Listed here are the transverse speed of sound, elastic constant C44 and bulk modulus of 7 crystals that contain magnesium. All values were obtained from CHGNet 0.3.0 calculations run in the chgnet package.

| crystal | transverse speed of sound (km/s) | C44 (GPa) | bulk modulus (GPa) |
|---|---|---|---|
| Mg2SeS (P-4m2) | 1.57 | 10 | 51 |
| MgSe (rock salt) | 1.64 | 1 | 61 |
| TmMg3 (Cu3Au type) | 1.74 | 21 | 39 |
| Mg2Cd3S5 (I-4m2) | 1.81 | 21 | 50 |
| MgCuO2 (P3m1) | 2.08 | 20 | 101 |
| Mg3Al (Cu3Au type) | 2.24 | 12 | 43 |
| MgCoO2 (P3m1) | 2.71 | 31 | 92 |

The highest bulk modulus in the table is found for MgCuO2 (101 GPa), and the lowest bulk modulus for TmMg3 (39 GPa). Within this table, bulk modulus cannot be predicted from transverse speed of sound in any evident way.